**Table of defect formation energy, outward shift of the neighbours and maximum shift of a host atom for gallium vacancies**

Below are calculated values of defect formation energy, outward shift of the neighbours and maximum shift of a host atom for 15 gallium vacancies. All calculations used PET-OMat-S+D3(BJ) in UPET.

| crystal | crystal structure | defect | defect formation energy (eV) | mean outward shift of neighbours (Å) | max. shift of a host atom (Å) |
|---|---|---|---|---|---|
| AlGa3In4N8 | P-4 | Ga vacancy (site 2 of 2), cell of 31 atoms | 6.9 | 0.3 | 0.29 |
| GaIn3Se2S2 | R3m | Ga vacancy, +2.4% biaxial strain in the (0001) plane, cell of 31 atoms | 2.0 | 0.3 | 1.23 |
| GaInN2 | Cm | Ga vacancy (site 2 of 3), cell of 35 atoms | 7.3 | 0.3 | 0.30 |
| GaInCu2O4 | P-3m1 | Ga vacancy, cell of 31 atoms | 6.6 | 0.2 | 0.19 |
| GaAlN2 | Cm | Ga vacancy (site 2 of 3), cell of 23 atoms | 7.6 | 0.1 | 0.18 |
| GaAl3N4 | P-43m | Ga vacancy, cell of 31 atoms | 7.9 | 0.1 | 0.13 |
| Ga3InS4 | P3m1 | Ga vacancy (site 2 of 3), cell of 31 atoms | 3.2 | -0.1 | 0.64 |
| Ga3InP4 | R3m | Ga vacancy (site 3 of 3), cell of 31 atoms | 4.3 | -0.1 | 0.30 |
| Ga4TeSe2S | P3m1 | Ga vacancy (site 3 of 4), cell of 31 atoms | 1.2 | -0.2 | 1.57 |
| AlGa4As5 | R3m | Ga vacancy (site 1 of 4), cell of 39 atoms | 3.0 | -0.2 | 0.40 |
| GaAlSb2 | P3m1 | Ga vacancy (site 2 of 3), cell of 35 atoms | 2.1 | -0.3 | 0.38 |
| GaSe | R3m | Ga vacancy (site 2 of 2), −1% biaxial strain in the (0001) plane, cell of 27 atoms | 2.0 | -0.4 | 1.21 |
| GaIn3Se4 | P3m1 | Ga vacancy (site 2 of 2), cell of 47 atoms | 1.9 | -0.6 | 1.23 |
| Ga4Se3S | R3m | Ga vacancy (site 3 of 4), cell of 31 atoms | 2.6 | -0.6 | 1.20 |
| Ga3InTeSe3 | P3m1 | Ga vacancy (next to 1 Ga and 3 Se), −0.75% biaxial strain in the (0001) plane, cell of 31 atoms | 1.4 | -0.6 | 2.29 |

Sorting by maximum shift of a host atom shows a tendency: a larger maximum shift of a host atom is usually paired with a lower defect formation energy. The Ga vacancy in GaInN2 departs from the tendency relative to the Ga vacancy in GaInCu2O4: a larger maximum shift of a host atom (0.30 Å against 0.19 Å) with a higher defect formation energy (7.3 eV against 6.6 eV).